**Density and Poisson's ratio across crystals of three elements**

I ran WC calculations in SIESTA 5.4.2 for 9 crystals of three elements. The table gives their density and Poisson's ratio. The mean atomic mass is not a result of the calculations. It follows from the formula.

| crystal | structure | density (g/cm³) | mean atomic mass (u) | Poisson's ratio |
|---|---|---|---|---|
| Cs2BrCl | Heusler | 4.451 | 95.29 | 0.2573 |
| BaSrO2 | P-6m2 | 5.865 | 64.24 | 0.2914 |
| Ti2CdPb | Pmmm | 8.969 | 103.84 | 0.2956 |
| In2HgTe4 | I-42m | 6.485 | 134.38 | 0.2968 |
| LaSn2Pb | P4/mmm | 8.697 | 145.88 | 0.2978 |
| ZrZnCu2 | Heusler | 8.291 | 70.92 | 0.3141 |
| MgZnS2 | P3m1 | 2.981 | 38.45 | 0.3488 |
| Cd3HgSe4 | P-43m | 6.194 | 106.71 | 0.3908 |
| HgCdSe2 | P-4m2 | 6.679 | 117.74 | 0.3978 |

Sorting by Poisson's ratio doesn't bring the mean atomic mass into any clear order. HgCdSe2 comes out with the highest Poisson's ratio, 0.3978. At the other end is Cs2BrCl, with 0.2573.